Computed electron affinity and minimum direct gap: films with (001) faces

This page collects calculated electron affinity and minimum direct gap for 14 films with (001) faces. The calculations were carried out in GPAW at the r2SCAN level. Prior to these calculations, the structures were relaxed with PBEsol.

```json
[
  {"crystal": "Ba5P4(001)", "crystal structure": "Pnma", "film": "8.4 Å", "electron affinity (eV)": 1.1, "minimum direct gap (eV)": 1.10},
  {"crystal": "AgCl(001)", "crystal structure": "rock salt", "film": "13.6 Å", "electron affinity (eV)": 4.0, "minimum direct gap (eV)": 2.88},
  {"crystal": "RbKH2(001)", "crystal structure": "–", "film": "11 Å, Rb at the surface", "electron affinity (eV)": 0.4, "minimum direct gap (eV)": 3.70},
  {"crystal": "TiGe2O6(001)", "crystal structure": "C2/c", "film": "5.2 Å", "electron affinity (eV)": 4.6, "minimum direct gap (eV)": 3.37},
  {"crystal": "CsI(001)", "crystal structure": "rock salt", "film": "15.3 Å", "electron affinity (eV)": 1.1, "minimum direct gap (eV)": 4.62},
  {"crystal": "Hf3Se2O4(001)", "crystal structure": "–", "film": "8 Å, Se at the surface", "electron affinity (eV)": 4.8, "minimum direct gap (eV)": 1.59},
  {"crystal": "GaN(001)", "crystal structure": "–", "film": "8 Å, Ga at the surface", "electron affinity (eV)": 4.1, "minimum direct gap (eV)": 2.33},
  {"crystal": "PbSe(001)", "crystal structure": "rock salt", "film": "12.3 Å", "electron affinity (eV)": 3.3, "minimum direct gap (eV)": 1.18},
  {"crystal": "BiVO4(001)", "crystal structure": "I4_1/a", "film": "8.7 Å", "electron affinity (eV)": 5.3, "minimum direct gap (eV)": 2.19},
  {"crystal": "CsKH2(001)", "crystal structure": "–", "film": "11 Å, Cs at the surface", "electron affinity (eV)": 0.3, "minimum direct gap (eV)": 2.76},
  {"crystal": "KHgSe(001)", "crystal structure": "–", "film": "7 Å, K at the surface", "electron affinity (eV)": 2.1, "minimum direct gap (eV)": 1.46},
  {"crystal": "Ge(001)", "crystal structure": "P4_32_12", "film": "7.0 Å, H-capped", "electron affinity (eV)": 3.6, "minimum direct gap (eV)": 1.91},
  {"crystal": "YN(001)", "crystal structure": "–", "film": "7 Å, Y at the surface", "electron affinity (eV)": 2.6, "minimum direct gap (eV)": 0.71},
  {"crystal": "NaBH4(001)", "crystal structure": "P4_2/nmc", "film": "5.8 Å", "electron affinity (eV)": 0.5, "minimum direct gap (eV)": 6.60}
]
```

Of all crystals in the table, YN(001) has the smallest minimum direct gap (0.71 eV) and NaBH4(001) the largest (6.60 eV). The electron affinity cannot be told from the minimum direct gap here, since no clear relation between the two is found. The 3 crystals that contain hydrogen have a mean minimum direct gap of 4.35 eV, the others one of 2.12 eV.